**Debye temperature, Young's modulus and minimum optical phonon frequency of crystals of space group Amm2 that contain carbon**

The table lists Debye temperature, Young's modulus and minimum optical phonon frequency for 9 crystals of space group Amm2 that contain carbon. All values were calculated with PET-OMAD-S in UPET 0.3.1.

| crystal | elastic Debye temperature (K) | Young's modulus (GPa) | min. optical phonon at Γ (cm⁻¹) |
|---|---|---|---|
| RbBC7 | 714.1 | 159.94 | 58.75 |
| GeSn4C3 | 352.4 | 131.43 | 63.86 |
| HfSi3C4 | 590.9 | 231.95 | 121.12 |
| VW2CN2 | 591.9 | 482.80 | 123.77 |
| NbW2CN2 | 563.8 | 467.51 | 124.86 |
| Ta5NbC3N3 | 511.2 | 396.20 | 134.80 |
| Mo3B2C | 590.9 | 331.21 | 158.92 |
| V3B2C | 778.7 | 341.19 | 172.29 |
| V6BC3 | 878.6 | 488.08 | 237.25 |

Crystals with a higher Young's modulus tend to have a higher minimum optical phonon frequency. Exceptions exist. Take VW2CN2: its Young's modulus, 482.80 GPa, is higher than that of Mo3B2C, 331.21 GPa. Yet its minimum optical phonon frequency, 123.77 cm⁻¹, is lower than that of Mo3B2C, 158.92 cm⁻¹. Of the crystals, 3 contain vanadium. Their mean minimum optical phonon frequency is 177.77 cm⁻¹, against 110.39 cm⁻¹ for the others. At the top for minimum optical phonon frequency stands V6BC3, with 237.25 cm⁻¹. At the bottom stands RbBC7, with 58.75 cm⁻¹.